**Computed density of states near the Fermi level and work function for sheets that contain tellurium**

All values in the table were calculated with r2SCAN in VASP and give the density of states near the Fermi level and work function of 7 sheets that contain tellurium. Before the calculations, each structure was relaxed with PBE+D3(BJ).

```
crystal              form  DOS within 0.2 eV of the Fermi level (states/eV per atom)  work function (eV)
TaWTe4           2 layers                                                       0.47                 5.0
ZrTeSe       single layer                                                       0.19                 4.9
HfVTe4       single layer                                                       0.39                 5.1
Hf2TiTe3Se3      2 layers                                                       0.20                 5.0
ZrHf2Te3Se3  single layer                                                       0.11                 4.9
ZrHfVTe6         2 layers                                                       0.36                 5.2
NiTe             3 layers                                                       0.67                 4.7
```

- The density of states near the Fermi level is highest for NiTe (0.67 states/eV per atom) and lowest for ZrHf2Te3Se3 (0.11 states/eV per atom).
- Across the table, the work function gives no clear indication of the density of states near the Fermi level.
- Crystals that contain selenium (3 in the table) average 0.17 states/eV per atom in density of states near the Fermi level, the others 0.47 states/eV per atom.